Table of Poisson's ratio, elastic constant C11 and Debye temperature for crystals that contain barium

This table holds 14 crystals that contain barium. For each one it gives the Poisson's ratio, elastic constant C11 and Debye temperature, as calculated with SevenNet-l3i5 in SevenNet.

| crystal | structure | Poisson's ratio | C11 (GPa) | elastic Debye temperature (K) |
|---|---|---|---|---|
| BaTiTe3 | P6_3/mmc | 0.404 | 56.4 | 122.1 |
| Ba6GaBiO2 | P4/mmm | 0.313 | 47.0 | 154.7 |
| BaTiSb2 | I4/mmm | 0.320 | 61.5 | 179.1 |
| BaSc4Si3 | P4/mmm | 0.317 | 94.9 | 320.7 |
| Ba2ZnWO6 | Fm-3m | 0.338 | 151.5 | 340.9 |
| BaSrPb2O6 | P4/mmm | 0.276 | 204.0 | 358.1 |
| BaSrTi2O6 | R3m | 0.334 | 232.7 | 387.5 |
| Ba2HfPbO6 | P4/mmm | 0.247 | 247.3 | 409.4 |
| Ba2ScSnO6 | Fm-3m | 0.282 | 228.3 | 450.9 |
| Ba2SrHf3O9 | P-3m1 | 0.247 | 285.8 | 474.1 |
| Ba3HfSn2O9 | P4/mmm | 0.236 | 275.6 | 480.8 |
| Ba2TiMnO6 | Fm-3m | 0.244 | 242.9 | 542.9 |
| BaTiO3 | cubic perovskite | 0.247 | 272.5 | 572.5 |
| BaSr2Ti3O9 | P-3m1 | 0.250 | 299.4 | 614.5 |

Of all crystals here, BaTiTe3 has the highest Poisson's ratio. Its value is 0.404. The lowest Poisson's ratio belongs to Ba3HfSn2O9, with 0.236. In most cases, a crystal with a higher Debye temperature has a lower Poisson's ratio. This is a tendency, not a law. Among the departures from this tendency is Ba2ZnWO6. Its Debye temperature of 340.9 K exceeds the 154.7 K of Ba6GaBiO2, whereas its Poisson's ratio (0.338) is higher than the 0.313 found for Ba6GaBiO2. Group the crystals that contain oxygen. There are 11 of them, with a mean Poisson's ratio of 0.274. The others average 0.347.